### Calculated minimum direct gaps of crystals of space group R-3

For 13 crystals of space group R-3, the following table gives the minimum direct gaps as calculated with PBEsol in GPAW. For the structures, we rely on a prior relaxation with PBE. We take the mean atomic mass directly from the formula rather than from the calculations.

| crystal | minimum direct gap (eV) | mean atomic mass (u) |
|---|---|---|
| AlFeO3 | 0.981 | 26.2 |
| SiSn3O8 | 1.032 | 42.7 |
| MoPbH2O6 | 1.081 | 40.1 |
| TiMnO3 | 1.372 | 30.2 |
| TaNbAg2O6 | 1.523 | 58.6 |
| Tl6WO6 | 1.734 | 115.9 |
| MoSnH2O6 | 1.846 | 31.3 |
| Na2TaNbO6 | 2.211 | 41.6 |
| TlSbO3 | 2.472 | 74.8 |
| NaSbO3 | 2.748 | 38.5 |
| CaSnB2O6 | 3.955 | 27.6 |
| ScGaO3 | 4.280 | 32.5 |
| Si5P6O25 | 5.574 | 20.2 |

Across the table, the mean atomic mass gives no clear indication of the minimum direct gap. The minimum direct gap ranges from 0.981 eV for AlFeO3 to 5.574 eV for Si5P6O25.